For 12 crystals that contain zinc, the table gives the Debye temperature, longitudinal speed of sound and bulk modulus as calculated in UPET 0.3.1 at the PET-MAD-S 1.6 level.

\begin{tabular}{lrrrr}
\hline
crystal & structure & elastic Debye temperature (K) & longitudinal speed of sound (km/s) & bulk modulus (GPa) \\
\hline
ZnGeSe2 & R-3m & 286.17 & 4.38 & 70 \\
ZnCdCu4Ge2Te8 & C2 & 208.04 & 3.64 & 50 \\
MgZnHF3 & Cmcm & 509.55 & 6.22 & 89 \\
ZnPdP4 & Pc & 425.78 & 5.89 & 96 \\
Zn4TeSe3 & Cm & 258.88 & 4.15 & 56 \\
ZnCdHgS3 & P3m1 & 211.38 & 3.91 & 61 \\
Zn4TeSe3 & Amm2 & 262.55 & 4.17 & 56 \\
Zn2C & antifluorite & 477.03 & 5.94 & 151 \\
ZnCdSe2 & Pmc2\_1 & 222.57 & 3.88 & 54 \\
Mg3Zn3Se2S4 & R3 & 311.95 & 5.19 & 61 \\
Li4Zn4SbP3 & P-43m & 432.49 & 5.43 & 59 \\
Zn3Be2Se4S & I-4m2 & 354.72 & 5.09 & 69 \\
\hline
\end{tabular}

The Debye temperature and the longitudinal speed of sound tend to rise together: a higher Debye temperature usually comes with a higher longitudinal speed of sound. The tendency does not hold for ZnCdSe2 and ZnCdHgS3. Although ZnCdSe2 has a higher Debye temperature (222.57 K against 211.38 K), its longitudinal speed of sound of 3.88 km/s is lower than the 3.91 km/s of ZnCdHgS3.